The table below lists the degree of spin polarisation near the Fermi level and net spin moment per atom of 6 crystals of space group P6_3/mmc, calculated with BLYP in VASP. The calculations were performed on crystal structures that had first been relaxed with PBEsol. The mean atomic mass requires no calculation. It is obtained from the formula of each crystal.

```
crystal,degree of spin polarisation (%),net moment per atom (μB),mean atomic mass (u)
Fe2Pb,61,1.49,106.30
Fe3Sn,11,1.61,71.56
Mn3Sn,20,1.23,70.88
FeGe,60,0.88,64.24
Fe2Ge,41,1.15,61.44
Fe2Si,43,1.04,46.59
```

Of the crystals in the table, Fe3Sn has the largest net spin moment per atom (1.61 μB) and FeGe the smallest (0.88 μB). A tendency can be observed for the mean atomic mass to be higher in crystals whose net spin moment per atom is larger, though not without exceptions. The tendency does not hold for Fe3Sn and Fe2Pb. The net spin moment per atom is 1.61 μB for Fe3Sn and 1.49 μB for Fe2Pb, but the mean atomic mass of Fe3Sn, 71.56 u, is lower than the 106.30 u of Fe2Pb.